## Net spin moment per atom and mean nearest-neighbour distance, computed for single layers that contain sulfur

For 14 single layers that contain sulfur, this entry gives net spin moment per atom and mean nearest-neighbour distance as obtained from r2SCAN calculations in VASP 6.6.1.

| crystal | net moment per atom (μB) | mean nearest-neighbour distance (Å) |
|---|---|---|
| HfVSe2S2 | 0.18 | 2.4804 |
| Hf2V2TeSe3S4 | 0.19 | 2.4781 |
| HfVTeSeS2 | 0.20 | 2.5209 |
| Hf2V2Te3SeS4 | 0.21 | 2.5288 |
| HfVTe2S2 | 0.21 | 2.5649 |
| V2SeS3 | 0.33 | 2.3790 |
| VSeS | 0.33 | 2.4029 |
| VS2 | 0.34 | 2.3455 |
| CrPS4 | 0.50 | 2.0994 |
| CrAsS4 | 0.50 | 2.2131 |
| Cr2AsPS8 | 0.50 | 2.1550 |
| CrS2 | 0.70 | 2.3532 |
| Mn2AsPS6 | 0.80 | 2.2463 |
| CrSBr | 1.00 | 2.4312 |

- Crystals with a larger mean nearest-neighbour distance tend to have a smaller net spin moment per atom.
- Compared with VS2, CrSBr has a larger mean nearest-neighbour distance, 2.4312 Å against 2.3455 Å. Even so, its net spin moment per atom of 1.00 μB is larger than that of VS2, 0.34 μB.
- Also at odds with the tendency is HfVTe2S2 relative to HfVSe2S2. Its mean nearest-neighbour distance (2.5649 Å) is larger than that of HfVSe2S2 (2.4804 Å), and still its net spin moment per atom (0.21 μB) is larger than the value for HfVSe2S2 (0.18 μB).
- In this set the net spin moment per atom is largest for CrSBr (1.00 μB) and smallest for HfVSe2S2 (0.18 μB).
- Similar mean nearest-neighbour distance does not imply similar net spin moment per atom: VS2 (2.3455 Å, 0.34 μB) and CrS2 (2.3532 Å, 0.70 μB) show this.